## Computed density of states near the Fermi level, Fermi velocity, density and volume per atom in elemental crystals

Shown below are 11 elemental crystals with their density of states near the Fermi level, Fermi velocity, density and volume per atom. All values were calculated with rSCAN using VASP 6.6.1.

```
crystal	DOS within 0.2 eV of the Fermi level (states/eV per atom)	mean Fermi velocity (×10⁵ m/s)	density (g/cm³)	volume per atom (Å³)
In (I4/mmm)	0.417	15.94	7.24	26.3
Ag (fcc)	0.257	14.67	10.40	17.2
Au (fcc)	0.269	14.27	18.65	17.5
Bi (bcc)	0.638	13.86	11.12	31.2
Si (I4_1/amd)	0.331	13.11	3.08	15.2
Bi (hcp)	0.595	11.88	11.06	31.4
Mg (hcp)	0.337	10.52	1.80	22.5
Ta (fcc)	1.104	5.98	16.14	18.6
Pt (fcc)	1.758	4.33	21.14	15.3
Pt (hcp)	1.725	4.07	20.96	15.5
Ti (bcc)	2.202	3.05	4.65	17.1
```

The density of states near the Fermi level and the Fermi velocity broadly move in opposite directions: where the density of states near the Fermi level is higher, the Fermi velocity is mostly lower. One counterexample is Bi (bcc), whose density of states near the Fermi level of 0.638 states/eV per atom is higher than that of Mg (0.337 states/eV per atom), although its Fermi velocity, 13.86 ×10⁵ m/s, is higher than the 10.52 ×10⁵ m/s of Mg. The highest density of states near the Fermi level in the table belongs to Ti (2.202 states/eV per atom), the lowest to Ag (0.257 states/eV per atom).